Calculated bulk modulus and elastic constant C11 of crystals that contain tungsten

The unnamed code was used with r2SCAN to calculate the bulk modulus and elastic constant C11 of 8 crystals that contain tungsten. The table gives the results.

| crystal | structure | bulk modulus (GPa) | C11 (GPa) |
|---|---|---|---|
| WN | wurtzite | 320 | 362.05 |
| W2SiC | P4/mmm | 258 | 368.49 |
| HfWC | P3m1 | 249 | 437.58 |
| CdWN2 | P6_3/mmc | 220 | 482.13 |
| TiWGe | I4mm | 194 | 310.32 |
| TaAl5CuW | P4/mmm | 156 | 242.11 |
| Al5W | P6_322 | 140 | 274.54 |
| NbAl10W | P312 | 129 | 244.09 |

The elastic constant C11 is highest for CdWN2 and lowest for TaAl5CuW. The values are 482.13 GPa and 242.11 GPa. In most pairs of crystals, the one with the higher elastic constant C11 also has the higher bulk modulus. CdWN2 is an exception. Its elastic constant C11 is higher than that of WN, 482.13 GPa against 362.05 GPa. Yet its bulk modulus is lower, 220 GPa against 320 GPa. Of the crystals listed, 3 contain aluminium. Their elastic constant C11 averages 253.58 GPa, against 392.11 GPa for the others.